# Results for crystals of two elements: densities

For this part of the work we calculated the densities of 12 crystals of two elements, using vdW-DF-cx as implemented in VASP 6.6.1, and the results are collected in the table below. No calculation stands behind the mean atomic mass, which we obtained from the formula of each crystal.

```
crystal            mean atomic mass (u)  density (g/cm³)
PtRh (rock salt)                 149.00            14.86
HfC (rock salt)                   95.25            12.84
TaS2 (CdI2 type)                  81.69             7.21
TiSe (NiAs type)                  63.42             6.32
GaS (P6_3/mmc)                    50.89             3.88
RhO2 (fluorite)                   44.97             7.81
BAs (zinc blende)                 42.87             5.15
GeH (P-3m1)                       36.82             3.43
ScAl (CsCl type)                  35.97             3.16
FeO (rock salt)                   35.92             6.17
TiC (WC type)                     29.94             4.69
ScF3 (ReO3 type)                  25.49             2.56
```

On the whole, crystals with a higher mean atomic mass also tend to have a higher density, although the trend is not without exceptions. This tendency does not hold everywhere. GaS has a higher mean atomic mass than FeO (50.89 u against 35.92 u), yet its density of 3.88 g/cm³ is lower than the 6.17 g/cm³ of FeO. The lower density of GaS compared with FeO comes despite its heavier atoms. The explanation lies in the volume per atom, which is 21.79 Å³ for GaS and 9.66 Å³ for FeO, and because density is mass over volume per atom, the extra room outweighs the extra mass. The density ranges from 2.56 g/cm³ for ScF3 up to 14.86 g/cm³ for PtRh.